Values of Fermi velocity, lattice parameter a and density in crystals of space group P-6m2 that contain selenium

Below are 13 crystals of space group P-6m2 that contain selenium with their Fermi velocity, lattice parameter a and density, each calculated with PBE using VASP 6.6.1.

| crystal | mean Fermi velocity (×10⁵ m/s) | a (Å) | density (g/cm³) |
|---|---|---|---|
| Zn2TeSe | 5.1 | 3.93 | 6.41 |
| Fe2SeS | 2.3 | 3.42 | 6.93 |
| Cu2SeS | 4.4 | 3.71 | 6.13 |
| Pd2TeSe | 5.0 | 4.06 | 8.52 |
| Cu2TeSe | 6.2 | 4.05 | 7.26 |
| ZrTaSe2 | 2.5 | 3.36 | 8.18 |
| Ta2SeC | 2.9 | 3.18 | 13.00 |
| TaCdSe2 | 4.1 | 3.43 | 7.79 |
| Nb2SeS | 4.5 | 3.35 | 7.36 |
| Ni2TeSe | 4.1 | 3.88 | 7.88 |
| Ti2SeS | 2.4 | 3.33 | 5.35 |
| TaInSe2 | 4.6 | 3.46 | 7.67 |
| Mn2TeSe | 3.6 | 3.93 | 6.17 |

- As a rule, the lattice parameter a is larger where the Fermi velocity is higher, with some exceptions.
- Against the trend, the lattice parameter a of Nb2SeS is smaller than that of Mn2TeSe, 3.35 Å against 3.93 Å, although its Fermi velocity is higher, 4.5 ×10⁵ m/s against 3.6 ×10⁵ m/s.
- Ta2SeC and Fe2SeS also break the tendency. The Fermi velocity of Ta2SeC is higher (2.9 ×10⁵ m/s against 2.3 ×10⁵ m/s), but its lattice parameter a is smaller, at 3.18 Å against 3.42 Å.
- The table places Cu2TeSe at the top in Fermi velocity with 6.2 ×10⁵ m/s and Fe2SeS at the bottom with 2.3 ×10⁵ m/s.